I calculated the surface energy, work function and density of states near the Fermi level of 13 films with (001) faces that contain oxygen with PBEsol in GPAW, and the table below lists the results.

\begin{tabular}{lrrrrr}
\hline
crystal & crystal structure & film & surface energy (J/m²) & work function (eV) & DOS within 0.2 eV of the Fermi level (states/eV per atom) \\
\hline
WO2(001) & rutile & 5.3 Å & 1.513 & 3.9 & 0.2 \\
RuO2(001) & Pa-3 & 7.2 Å & 1.774 & 5.1 & 0.5 \\
NiO(001) & rock salt & 6.1 Å & 0.660 & 4.3 & 0.8 \\
CrO2(001) & P4\_2/mnm & 7.2 Å & 1.800 & 5.9 & 0.2 \\
NbO2(001) & C2/m & 12.6 Å & 0.944 & 2.8 & 0.5 \\
IrO2(001) & I4\_1/amd & 7.2 Å & 1.478 & 5.0 & 0.8 \\
RhO2(001) & rutile & 7.7 Å & 2.269 & 5.4 & 0.9 \\
Ti3O5(001) & Cmcm & 9.9 Å & 1.119 & 3.2 & 0.5 \\
MgFe2O3(001) & I4/mmm & 12.9 Å & 1.001 & 3.3 & 0.5 \\
Ba2IrO4(001) & I4/mmm & 6.6 Å & 0.459 & 2.0 & 0.5 \\
VO2(001) & P4\_2/mnm & 4.2 Å & 1.654 & 4.8 & 0.4 \\
SrCuO2(001) & Cmcm & 5.9 Å & 1.052 & 3.4 & 0.7 \\
TaFeO4(001) & P2\_1/c & 7.6 Å & 1.231 & 5.5 & 0.2 \\
\hline
\end{tabular}

CrO2(001) has the largest work function in the table (5.9 eV), and Ba2IrO4(001) has the smallest work function (2.0 eV). As a rough rule, a higher surface energy comes with a larger work function in these crystals.

One exception is Ti3O5(001): its surface energy is higher than that of NiO(001) (1.119 J/m² against 0.660 J/m²), yet its work function is smaller (3.2 eV against 4.3 eV). The same kind of break shows up for VO2(001) and TaFeO4(001). With 1.654 J/m², VO2(001) has a higher surface energy than TaFeO4(001) with 1.231 J/m², but VO2(001) ends up with the smaller work function, 4.8 eV versus 5.5 eV.